Listed here are the mean nearest-neighbour distance, density of states near the Fermi level and surface energy of 11 films with (101) faces. All values were obtained from PBE calculations run in GPAW 26.7.0.

\begin{tabular}{lrrrrr}
\hline
crystal & crystal structure & film & mean nearest-neighbour distance (Å) & DOS within 0.2 eV of the Fermi level (states/eV per atom) & surface energy (J/m²) \\
\hline
Co2B(101) & I4/mcm & 4.8 Å & 2.07 & 1.26 & 2.680 \\
Ta2Ni(101) & I4/mcm & 5.8 Å & 2.54 & 1.18 & 2.738 \\
CaCo2Ge2(101) & I4/mmm & 3.7 Å & 2.42 & 1.02 & 1.385 \\
Hf2Ga(101) & I4/mcm & 8.3 Å & 2.78 & 0.98 & 1.796 \\
CrSb2(101) & I4/mcm & 8.6 Å & 2.75 & 0.78 & 0.603 \\
CaCo2As2(101) & I4/mmm & 3.7 Å & 2.38 & 0.75 & 0.941 \\
CuO(101) & P4\_2/mmc & 10.3 Å & 1.91 & 0.62 & 0.601 \\
AlIn(101) & P4/mmm & 5.1 Å & 2.97 & 0.61 & 0.437 \\
Sn(101) & I4\_1/amd & 22.7 Å & 3.00 & 0.50 & 0.417 \\
Ga2NiSe4(101) & I-42m & 14.8 Å & 2.38 & 0.47 & 0.380 \\
Al2Cu(101) & I4/mcm & 5.7 Å & 2.49 & 0.33 & 1.096 \\
\hline
\end{tabular}

In terms of density of states near the Fermi level, Co2B(101) comes out on top with 1.26 states/eV per atom, and Al2Cu(101) at the bottom with 0.33 states/eV per atom. Density of states near the Fermi level and surface energy follow each other loosely: the crystals with a higher density of states near the Fermi level are mostly those with a higher surface energy.

Exceptions exist, such as CuO(101) compared with Al2Cu(101). The density of states near the Fermi level of CuO(101) (0.62 states/eV per atom) is higher than that of Al2Cu(101) (0.33 states/eV per atom), but its surface energy (0.601 J/m²) is lower than 1.096 J/m². Averaged over the 3 crystals that contain cobalt, the density of states near the Fermi level comes to 1.01 states/eV per atom, while the other crystals give a mean of 0.68 states/eV per atom.